**Effective electron mass and minimum direct gap across crystals that contain nitrogen**

This brief covers 15 crystals that contain nitrogen. The effective electron mass and minimum direct gap in the table come from my r2SCAN+rVV10 calculations in VASP. Before these calculations, all structures were relaxed with r2SCAN+D3(BJ). Unlike the other columns, the mean atomic mass follows from the formula alone.

```
crystal              mean atomic mass (u)  electron mass (mₑ)  minimum direct gap (eV)
GaB4As2N3 (Cm)                         30                 0.5                     1.75
AlB3PN3 (P3m1)                         17                 0.4                     0.96
PtH12C12N2Cl4 (P-1)                    17                 0.9                     1.11
H4C8N (P-1)                             9                 2.2                     1.60
PdH12C12N2Cl4 (P-1)                    14                 1.0                     1.39
Al3PN2 (Amm2)                          23                 0.3                     1.04
ScB6N7 (Fmm2)                          15                 0.7                     2.85
ZrIN (Pmmn)                            77                 0.4                     1.67
NiH12C12N2Cl4 (P-1)                    12                 1.0                     0.77
C8NCl4 (P-1)                           19                 3.7                     1.26
AlB4As2N3 (Cm)                         26                 0.5                     1.73
B3PN2 (Amm2)                           15                 0.3                     1.18
Al4B4PN7 (Pmm2)                        18                 0.6                     1.94
InB6N7 (Fmm2)                          20                 0.5                     3.84
InB4As2N3 (Cm)                         35                 0.5                     1.11
```

Across this table, knowing the mean atomic mass says little about the minimum direct gap. I see no consistent direction for the minimum direct gap in the series AlB4As2N3 1.73 eV, GaB4As2N3 1.75 eV, InB4As2N3 1.11 eV, where one element moves down its group.